Below are 17 crystals that contain calcium. Their densities of states near the Fermi level come from calculations with SCAN in VASP. Before these calculations, the structures had been relaxed with a different method, r2SCAN. The mean atomic mass is fixed by the formula. The calculations do not change it.

```
crystal              DOS within 0.2 eV of the Fermi level (states/eV per atom)  mean atomic mass (u)
BaCaRu2O6 (I-42m)                                                         1.06                 47.55
Ca3Hf3Cd2C2 (P-4m2)                                                       0.81                 90.45
Ca3In (Fm-3m)                                                             0.68                 58.76
Ca2NbSnO6 (I4/m)                                                          0.58                 38.78
Ca3Hf3Pb2C2 (P-4m2)                                                       0.53                109.41
CaPd2Ge2 (I4/mmm)                                                         0.49                 79.64
Ca3Hf3Si2C2 (P-4m2)                                                       0.47                 73.59
CaRu2PbO6 (I-42m)                                                         0.45                 54.54
CaCo2As2 (I4/mmm)                                                         0.43                 61.56
CaAu5 (F-43m)                                                             0.29                170.82
Ca2Ni2O5 (P4/mmm)                                                         0.25                 30.84
CaCuAs (I4_1md)                                                           0.25                 59.52
CaCrO2 (P4/mmm)                                                           0.20                 31.02
CaMnO2 (P4/mmm)                                                           0.20                 31.75
CaHgBiF (P4/nmm)                                                          0.19                117.16
CaCuO2 (P4/mmm)                                                           0.17                 33.91
CaCuAs (P4/nmm)                                                           0.06                 59.52
```

In the table, the density of states near the Fermi level ranges from 0.06 states/eV per atom for CaCuAs (P4/nmm) to 1.06 states/eV per atom for BaCaRu2O6. So BaCaRu2O6 has the highest density of states near the Fermi level and CaCuAs (P4/nmm) the lowest density of states near the Fermi level. For these crystals, the density of states near the Fermi level does not follow the mean atomic mass in any clear way. A similar mean atomic mass does not mean a similar density of states near the Fermi level. Ca3In and CaCuAs (P4/nmm) have 58.76 u and 59.52 u for mean atomic mass. For density of states near the Fermi level they have 0.68 states/eV per atom and 0.06 states/eV per atom.